## Band gap and maximum atomic spin moment of crystals of two elements

The following band gap and maximum atomic spin moment values were obtained from unnamed-code calculations with HSEsol. The set comprised 13 crystals of two elements. The crystal structures had been relaxed with rVV10 beforehand. Unlike the other columns, the mean atomic mass came directly from the composition.

| crystal | structure | band gap (eV) | mean atomic mass (u) | max. spin moment of an atom (μB) |
|---|---|---|---|---|
| CrSe2 | P-3m1 | 0.000 | 70 | 2.923 |
| FeCl3 | R-3 | 2.964 | 41 | 4.080 |
| CoCl2 | C2/m | 3.878 | 43 | 2.679 |
| VCl2 | CdI2 type | 3.829 | 41 | 2.523 |
| NiCl2 | R-3m | 3.914 | 43 | 1.678 |
| CuF2 | Pbca | 4.077 | 34 | 0.830 |
| FeCl2 | CdI2 type | 0.000 | 42 | 3.660 |
| CrS2 | CdI2 type | 0.000 | 39 | 2.689 |
| CoCl2 | CdI2 type | 4.016 | 43 | 2.679 |
| FeBr2 | CdI2 type | 0.000 | 72 | 3.668 |
| MnCl2 | CdI2 type | 4.496 | 42 | 4.512 |
| MnCl2 | R-3m | 4.855 | 42 | 4.499 |
| CrCl3 | R-3 | 3.896 | 40 | 2.765 |

The upper end of the maximum atomic spin moment range was 4.512 μB, for MnCl2 (CdI2 type). The lower end was 0.830 μB, for CuF2. No clear relation between the maximum atomic spin moment and the mean atomic mass was found in this table.

Averaged over the 3 crystals that contain iron, the maximum atomic spin moment was 3.803 μB. For the rest it was 2.778 μB. FeCl2 and FeBr2 had nearly the same maximum atomic spin moment (3.660 μB and 3.668 μB) but clearly different mean atomic mass: 42 u against 72 u.